The table lists the elastic constant C44, transverse speed of sound and longitudinal speed of sound of 19 crystals that contain iron. All values were calculated with MACE-MPA-0 in MACE 0.3.16.

\begin{tabular}{lrrr}
\hline
crystal & C44 (GPa) & transverse speed of sound (km/s) & longitudinal speed of sound (km/s) \\
\hline
FeCo3Si4 (R3) & 137 & 4.50 & 7.9 \\
VFeB (P-62m) & 159 & 4.32 & 7.5 \\
Ti2FeRu (P4/mmm) & 78 & 3.69 & 6.6 \\
Mn3FeRu12 (Im-3m) & 187 & 3.69 & 6.4 \\
MnFe2Co2Ni7 (P-4m2) & 133 & 3.42 & 6.2 \\
FeCoNi2 (P4/mmm) & 129 & 3.38 & 6.2 \\
MnFeNi2 (I-4m2) & 116 & 3.26 & 5.8 \\
Fe3Co2Ni (P4/mmm) & 132 & 3.13 & 6.0 \\
FeCo2Ni (P4/mmm) & 118 & 3.04 & 5.7 \\
Fe2Ni3 (R-3m) & 70 & 3.00 & 5.7 \\
InFeNiO4 (R3m) & 67 & 2.98 & 6.0 \\
FeRu2Sn (Heusler) & 98 & 2.79 & 5.4 \\
La2FeBiO6 (P-6m2) & 50 & 2.48 & 5.2 \\
LaFe2As2 (I4/mmm) & 45 & 2.38 & 4.9 \\
FeCo2Pd2 (I4/mmm) & 101 & 2.33 & 4.8 \\
FeAuPd6 (P4/mmm) & 82 & 2.17 & 4.4 \\
La4MnFe3Si4 (P-4m2) & 15 & 2.11 & 3.7 \\
Fe2CoPt (P-6m2) & 30 & 2.01 & 4.4 \\
KFe2S6 (Fd-3m) & 13 & 1.63 & 4.4 \\
\hline
\end{tabular}

In this table, longitudinal speed of sound and transverse speed of sound mostly rise together. A few crystals may depart from this. InFeNiO4 and FeCo2Ni run against this trend. InFeNiO4 has the higher longitudinal speed of sound (6.0 km/s against 5.7 km/s). Yet its transverse speed of sound is lower, at 2.98 km/s against 3.04 km/s. Of all crystals listed, FeCo3Si4 has the highest transverse speed of sound (4.50 km/s). KFe2S6 has the lowest transverse speed of sound (1.63 km/s).